### Table of volume per atom, maximum atomic spin moment and formation energy: crystals that contain chromium

For this sheet I ran PBE calculations in VASP on 11 crystals that contain chromium. The table gives the resulting volume per atom, maximum atomic spin moment and formation energy. Unlike the other columns, the mean atomic mass comes from the formula and not from any calculation. I cannot tell from these calculations whether every crystal here can actually be made. Some of them are known only on paper.

| crystal | volume per atom (Å³) | max. spin moment of an atom (μB) | mean atomic mass (u) | formation energy (eV/atom) |
|---|---|---|---|---|
| Cr4GaB2C (P6_3/mmc) | 10.1 | 0.00 | 39 | -0.038 |
| Y2CrB6C4 (Pbam) | 9.3 | 0.00 | 26 | -0.015 |
| V3CrSi3 (C2/m) | 13.3 | 0.00 | 41 | -0.323 |
| Zr2TiCr12Fe (P-6m2) | 13.6 | 0.18 | 57 | 0.417 |
| CrBe4Al (P-3m1) | 9.5 | 0.22 | 19 | -0.116 |
| Cr6InP4 (P-6m2) | 12.8 | 1.02 | 50 | -0.314 |
| Ti3Cr7Si6 (P-62m) | 13.0 | 1.75 | 42 | -0.446 |
| SrCa2Cr6Ge6 (Immm) | 18.7 | 2.73 | 61 | -0.189 |
| Sc2CrPdSi3 (Pnma) | 16.3 | 2.82 | 48 | -0.621 |
| Cr5Tl2Sn (F222) | 18.5 | 3.25 | 98 | 0.542 |
| Li3CrGe2 (C2/c) | 15.2 | 3.28 | 36 | -0.083 |

I find the largest volume per atom for SrCa2Cr6Ge6 (18.7 Å³) and the smallest for Y2CrB6C4 (9.3 Å³). In most cases, the crystal with the higher mean atomic mass also has the larger volume per atom. Not every pair follows this. For Cr6InP4 the mean atomic mass is 50 u and for Li3CrGe2 it is 36 u, so Cr6InP4 has the higher mean atomic mass, yet the volume per atom of Cr6InP4, 12.8 Å³, is smaller than that of Li3CrGe2, 15.2 Å³.